### Computed c-axis Drude plasma energy and product of resistivity and mean free path for crystals of space group P-3m1

For 12 crystals of space group P-3m1 I calculated c-axis Drude plasma energy and product of resistivity and mean free path with PBEsol. The runs were done in VASP 6.6.1, and the results are in the table.

| crystal | c-axis Drude plasma energy (eV) | resistivity × mean free path (×10⁻¹⁶ Ω m²) |
|---|---|---|
| Al3Ag | 9.7 | 7.43 |
| TiAl2 | 4.6 | 7.75 |
| Ti2TaC2N | 6.1 | 8.46 |
| MgZn2Au3 | 7.2 | 9.94 |
| ZrNbC2 | 5.0 | 12.37 |
| ScTi2Ru3 | 5.6 | 12.38 |
| Al3Ni2 | 4.6 | 13.15 |
| TiAgS2 | 2.2 | 14.14 |
| Zr3C2N | 4.3 | 15.52 |
| ZrHf2C2N | 4.2 | 15.67 |
| Ti3C2 | 2.4 | 15.95 |
| CaAl2Ge2 | 1.5 | 63.71 |

The largest product of resistivity and mean free path in the table belongs to CaAl2Ge2 (63.71 ×10⁻¹⁶ Ω m²), the smallest to Al3Ag (7.43 ×10⁻¹⁶ Ω m²). In most cases, the crystal with the higher c-axis Drude plasma energy has the smaller product of resistivity and mean free path. ScTi2Ru3 goes against this: its c-axis Drude plasma energy is higher than that of TiAl2 (5.6 eV against 4.6 eV), yet its product of resistivity and mean free path is larger (12.38 ×10⁻¹⁶ Ω m² against 7.75 ×10⁻¹⁶ Ω m²). Another case of this kind concerns ZrHf2C2N and TiAgS2. Of the two, ZrHf2C2N has the higher c-axis Drude plasma energy, 4.2 eV as opposed to 2.2 eV, whereas its product of resistivity and mean free path is larger: 15.67 ×10⁻¹⁶ Ω m² against 14.14 ×10⁻¹⁶ Ω m² for TiAgS2.